Calculated with PBEsol in the unnamed code, the minimum direct gap and elastic constant C12 of 9 crystals of three elements are collected in the table below.

| crystal | structure | minimum direct gap (eV) | C12 (GPa) |
|---|---|---|---|
| K4PdPt | R-3m | 0.9 | 9 |
| In5As2P3 | I-4m2 | 0.2 | 28 |
| SiSn6O8 | F-43m | 1.6 | 33 |
| Zn6SeS5 | P-4m2 | 1.8 | 36 |
| YCuTe2 | I-42d | 1.2 | 45 |
| LiScO2 | P4_12_12 | 4.3 | 67 |
| Lu2Ge2O7 | Fd-3m | 3.6 | 122 |
| MgTiO3 | R3c | 3.7 | 128 |
| HfSi5N8 | R-3m | 1.7 | 143 |

At 4.3 eV, the minimum direct gap of LiScO2 is the largest in the set, and at 0.2 eV, that of In5As2P3 is the smallest. The minimum direct gap and the elastic constant C12 mostly rise together across the table. The tendency fails for LiScO2 and HfSi5N8. Although LiScO2 has the larger minimum direct gap, 4.3 eV against 1.7 eV, its elastic constant C12 of 67 GPa is lower than the 143 GPa of HfSi5N8.